# Calculated band gap, electron affinity and ionisation energy of films with (010) faces

The following table contains the band gap, electron affinity and ionisation energy of 12 films with (010) faces. None of the values are measured. They were obtained from calculations with PBE in VASP. The crystal structures were relaxed beforehand with a different method, PBEsol.

```
crystal          crystal structure                   film  band gap (eV)  electron affinity (eV)  ionisation energy (eV)
Bi4PClO4(010)                 C2/m                  7.7 Å            1.0                     3.4                   4.474
ZrO2(010)                   P2_1/c                  5.2 Å            2.1                     1.7                   3.791
Mg5Se2S3(010)                   Cm                  4.1 Å            3.4                     3.2                   6.580
Mg3Cd2O5(010)                 Immm                  8.9 Å            1.7                     3.4                   5.017
Pb5Te2Se2S(010)                R3m                  8.8 Å            1.0                     3.7                   4.709
Al2GaAs3(010)                 Imm2                  6.0 Å            0.3                     4.9                   5.144
ScInN2(010)                 Pna2_1                 10.6 Å            1.7                     2.8                   4.465
GaInS3(010)                     Cc                 13.3 Å            1.6                     4.4                   5.954
Si2N2O(010)                 Cmc2_1                 11.0 Å            3.1                     3.4                   6.569
ZrHfO4(010)                      –  7 Å, O at the surface            3.5                     2.2                   5.791
PdSeS(010)              P2_12_12_1                  8.6 Å            0.2                     4.6                   4.796
HfTiO4(010)               P2_12_12                 10.2 Å            2.9                     3.9                   6.741
```

The band gap ranges from 0.2 eV for PdSeS(010) to 3.5 eV for ZrHfO4(010). Crystals with a larger electron affinity tend to have a smaller band gap, although the relation is not strict.

The comparison of Mg5Se2S3(010) with ZrO2(010) runs against this pattern. Although Mg5Se2S3(010) has a larger electron affinity (3.2 eV versus 1.7 eV), its band gap of 3.4 eV is larger than that of ZrO2(010) (2.1 eV). Grouping the table shows a difference in band gap: a mean of 2.4 eV for the 6 crystals that contain oxygen, and 1.4 eV for the rest.